This table records the ionisation energy, minimum direct gap and electron affinity calculated for 7 films with (100) faces. VASP 6.6.1 was used with PBE throughout. The calculations used structures previously relaxed with r2SCAN.

\begin{tabular}{lrrrrr}
\hline
crystal & crystal structure & film & ionisation energy (eV) & minimum direct gap (eV) & electron affinity (eV) \\
\hline
SiSn(100) & Imm2 & 8.4 Å, H-capped & 4.54 & 1.120 & 3.420 \\
Mg4ZnO5(100) & C2/m & 17.2 Å & 4.32 & 0.259 & 4.058 \\
MgHg2Te3(100) & I-4m2 & 9.2 Å & 5.18 & 1.013 & 4.170 \\
SnPb2Se3(100) & Immm & 8.5 Å & 4.47 & 1.021 & 3.522 \\
GaAlN2(100) & P-4m2 & 4.7 Å & 5.26 & 1.543 & 3.909 \\
In3SbAsP(100) & Imm2 & 8.7 Å & 4.66 & 0.617 & 4.047 \\
KH2N(100) & P4\_2/ncm & 12.4 Å & 3.48 & 2.036 & 1.446 \\
\hline
\end{tabular}

No crystal in the table had a minimum direct gap above that of KH2N(100), which was 2.036 eV, or below that of Mg4ZnO5(100), which was 0.259 eV. In most cases, a larger electron affinity went with a smaller minimum direct gap. The tendency did not hold for MgHg2Te3(100) and Mg4ZnO5(100). MgHg2Te3(100) had an electron affinity of 4.170 eV and a minimum direct gap of 1.013 eV, while Mg4ZnO5(100) had 4.058 eV and 0.259 eV, so the larger electron affinity came with the larger minimum direct gap.